# Sommerfeld coefficient, maximum instantaneous d-shell moment and quasiparticle mass enhancement of crystals of four elements

This entry covers 7 crystals of four elements. Their Sommerfeld coefficient, maximum instantaneous d-shell moment and quasiparticle mass enhancement come from PBEsol+DMFT calculations run in w2dynamics. Each crystal structure had first been relaxed with r2SCAN, and these calculations build on that. The calculations assume a paramagnet at 600 K.

| crystal | structure | Sommerfeld coefficient γ (mJ/(K²·mol of atoms)) | max. instantaneous moment of a d shell (μB) | mass enhancement |
|---|---|---|---|---|
| Al3WMo2O12 | C2/m | 1.421 | 1.580 | 1.48 |
| Al7CoNi4Pt2 | Pm | 1.407 | 1.344 | 1.29 |
| Co3PdSi3Ge | R3 | 1.298 | 1.336 | 1.24 |
| HfTlIrRu | F-43m | 0.312 | 1.447 | 1.11 |
| ZrNb2CN2 | Imm2 | 0.806 | 1.628 | 1.08 |
| Ta2Nb2CN3 | P3m1 | 1.286 | 1.643 | 1.07 |
| ZrNbWC3 | P3m1 | 0.867 | 1.649 | 1.02 |

As a rule, the quasiparticle mass enhancement goes down as the maximum instantaneous d-shell moment goes up, though not in every case. Al3WMo2O12 and Co3PdSi3Ge go against this: Al3WMo2O12 has a maximum instantaneous d-shell moment of 1.580 μB and Co3PdSi3Ge one of 1.336 μB, but the quasiparticle mass enhancement is 1.48 for Al3WMo2O12 and 1.24 for Co3PdSi3Ge, so that of Al3WMo2O12 is larger.

Of all the crystals listed, Al3WMo2O12 comes out with the largest quasiparticle mass enhancement (1.48), while ZrNbWC3 has the smallest (1.02). Averaged over the 3 crystals that contain niobium, the quasiparticle mass enhancement is 1.06. For the rest it is 1.28.